Computed volume per atom, formation energy and density of states near the Fermi level for crystals that contain tantalum

The table collects rev-vdW-DF2 results from VASP for the volume per atom, formation energy and density of states near the Fermi level of 17 crystals that contain tantalum.

```
crystal      structure  volume per atom (Å³)  formation energy (eV/atom)  DOS within 0.2 eV of the Fermi level (states/eV per atom)
TaWP2I2          P-6m2                 21.29                        0.16                                                      0.827
TaGe2SbTe5        P3m1                 28.52                       -0.04                                                      0.605
TaPtTe4           P2/m                 27.21                       -0.21                                                      0.621
TaTe2             C2/m                 26.37                       -0.35                                                      0.379
TaMo2Te4Se2       P3m1                 24.88                       -0.43                                                      0.481
Ti2TaNbSi4        Pmmm                 15.15                       -0.43                                                      0.471
TaPt2Se6          C2/m                 22.01                       -0.43                                                      0.474
TaTeSe           P-6m2                 24.42                       -0.53                                                      1.035
TaMoTe2SeS        P3m1                 22.77                       -0.55                                                      0.585
TaReSe2S2         P3m1                 19.72                       -0.64                                                      0.761
TaTeS            P-6m2                 22.46                       -0.70                                                      1.160
TaMoSe3S          P3m1                 20.58                       -0.80                                                      0.443
TaReS4           P-6m2                 18.46                       -0.82                                                      0.730
HfTaNbSe6         P3m1                 22.62                       -0.97                                                      0.496
TaSeS              R3m                 20.68                       -1.00                                                      0.783
TaMoO4              Pm                 11.96                       -2.28                                                      0.309
TiTaPb2O6       P4/mmm                 12.93                       -2.42                                                      0.304
```

A larger volume per atom largely goes together with a higher formation energy, though not for every pair of crystals. Compared with Ti2TaNbSi4, HfTaNbSe6 has a larger volume per atom (22.62 Å³ against 15.15 Å³) but a lower formation energy (-0.97 eV/atom against -0.43 eV/atom), contrary to the trend. With 28.52 Å³, TaGe2SbTe5 tops the table in volume per atom, and TaMoO4 comes last with 11.96 Å³. For the 7 crystals that contain tellurium, we find a mean volume per atom of 25.23 Å³. The remaining crystals average 18.54 Å³.